Distance to the site's neighbours and change in volume per atom for a set of point defects in crystals that contain rhodium

Calculations with the unnamed code at the PBE level furnish the distance to the site's neighbours and change in volume per atom of the 15 point defects in crystals that contain rhodium collected in the following table.

| crystal | crystal structure | defect | mean distance to neighbours (Å) | change in volume (%) |
|---|---|---|---|---|
| LaYRh6B2 | P4/mmm | 16.7% Ir | 2.1237 | 0.28 |
| MgRh2O4 | spinel | Au-doped, cell of 56 atoms | 2.2255 | 1.34 |
| Co2NiRh | Pmm2 | 6.25% Ru | 2.5896 | 0.94 |
| Na2LiRh3O6 | C2/m | F-doped, cell of 36 atoms | 2.3130 | 1.47 |
| RhRu5 | Pmm2 | 12.5% Ag | 2.7433 | 0.49 |
| Li2Ga4PtRh | R-3m | Sn-doped, +2% biaxial strain in the (0001) plane, cell of 32 atoms | 2.9196 | 0.79 |
| RhSb3 | Im-3 | 8.33% Pb | 2.8802 | 1.22 |
| Rh2O3 | R-3c | 16.7% P | 2.1850 | 9.52 |
| AlRh | CsCl type | Ni-doped, cell of 32 atoms | 2.5689 | -0.47 |
| RhRu3 | P-6m2 | 16.7% Au, −0.5% biaxial strain in the (0001) plane | 2.8119 | 3.13 |
| LiRh2Si2 | P4/mbm | Ge-doped, cell of 30 atoms | 2.6453 | 0.79 |
| Al5Rh2 | P6_3/mmc | Ni-doped, cell of 28 atoms | 2.4831 | -1.31 |
| CoRh | R-3m | Au-doped, cell of 32 atoms | 2.6805 | 0.97 |
| CaRh2 | cubic Laves | Pt-doped, cell of 24 atoms | 2.7007 | 0.32 |
| Al6CoRh3Ru2 | Pmmm | 8.33% Fe | 2.5799 | -0.30 |

One looks in vain here for a systematic link between the change in volume per atom and the distance to the site's neighbours. The distance to the site's neighbours ranges from 2.1237 Å for LaYRh6B2 with 16.7% Ir to 2.9196 Å for Sn-doped Li2Ga4PtRh. A mean distance to the site's neighbours of 2.2412 Å is found for the 3 crystals that contain oxygen, and one of 2.6439 Å for the remaining crystals.